### Films with (001) faces: calculated surface energy, mean nearest-neighbour distance and density of states near the Fermi level

The values of surface energy, mean nearest-neighbour distance and density of states near the Fermi level below were calculated, not measured. They cover 12 films with (001) faces and were obtained with PBEsol in VASP 6.6.1.

```
crystal        crystal structure    film  surface energy (J/m²)  mean nearest-neighbour distance (Å)  DOS within 0.2 eV of the Fermi level (states/eV per atom)
CoIr(001)                   C2/m  12.9 Å                    3.4                                 2.50                                                      1.482
ZrNb(001)                 P2_1/m  17.0 Å                    1.8                                 2.79                                                      1.353
Pt4Ru(001)                  Immm  20.7 Å                    2.1                                 2.68                                                      1.174
Ir(001)                      fcc  13.4 Å                    3.4                                 2.67                                                      1.086
Fe(001)                      fcc   3.4 Å                    2.8                                 2.41                                                      0.893
LuNi4As2(001)           P4_2/mnm   3.7 Å                    1.7                                 2.34                                                      0.816
CrSb2(001)                  Pnnm   6.3 Å                    1.0                                 2.62                                                      0.585
RhSn(001)                  P2_13  10.3 Å                    1.2                                 2.64                                                      0.538
PdSn4(001)                  Ccce   9.6 Å                    0.8                                 2.69                                                      0.505
ZrTi2N3(001)                Immm  13.8 Å                    3.1                                 2.10                                                      0.373
Au(001)                      fcc  16.3 Å                    1.2                                 2.87                                                      0.268
MgCuAs(001)               P4/nmm  12.5 Å                    0.7                                 2.59                                                      0.086
```

Where the density of states near the Fermi level is higher, the surface energy is usually higher too. One exception involves LuNi4As2(001) and ZrTi2N3(001). Of the two, LuNi4As2(001) has the higher density of states near the Fermi level, 0.816 states/eV per atom to 0.373 states/eV per atom. Its surface energy, at 1.7 J/m², is lower than the 3.1 J/m² of ZrTi2N3(001). ZrNb(001) and Ir(001) are another exception. ZrNb(001) has the higher density of states near the Fermi level, at 1.353 states/eV per atom against 1.086 states/eV per atom. Yet its surface energy is lower, at 1.8 J/m² against 3.4 J/m². For the density of states near the Fermi level, MgCuAs(001) marks the low end of the table and CoIr(001) the high end.